This table covers 9 crystals of space group Fmm2. Its columns give the lattice parameter a and formation energy, computed with PET-MAD-S 1.6+D3(BJ) using UPET.

```
crystal,a (Å),formation energy (eV/atom)
Ga6Cu2As3PTe4,8.130,-0.379
Ga6Cu2AsP3Te4,8.036,-0.386
AlGaIn2As2P2,8.091,-0.441
Cu2WSe2S2,7.593,-0.470
ZnAl2P2I2,7.696,-0.499
AlGa3As2P2,7.825,-0.515
Al3GaAs2P2,7.843,-0.605
Zn2GeSe2S2,7.744,-0.711
Zr2TiSnN4Cl4,6.964,-1.600
```

In the table, Ga6Cu2As3PTe4 has the largest lattice parameter a. That value is 8.130 Å. At the other end sits Zr2TiSnN4Cl4, with 6.964 Å. Put the formation energy next to the lattice parameter a. Where the formation energy is higher, the lattice parameter a is mostly larger as well. Compare Cu2WSe2S2 with Al3GaAs2P2. The formation energy is -0.470 eV/atom for Cu2WSe2S2 and -0.605 eV/atom for Al3GaAs2P2. The lattice parameter a is 7.593 Å for Cu2WSe2S2 and 7.843 Å for Al3GaAs2P2. So here the trend breaks, since the lattice parameter a of Cu2WSe2S2 is smaller. Group the crystals. The 6 that contain phosphorus have a mean lattice parameter a of 7.937 Å. The remaining ones have a mean of 7.434 Å.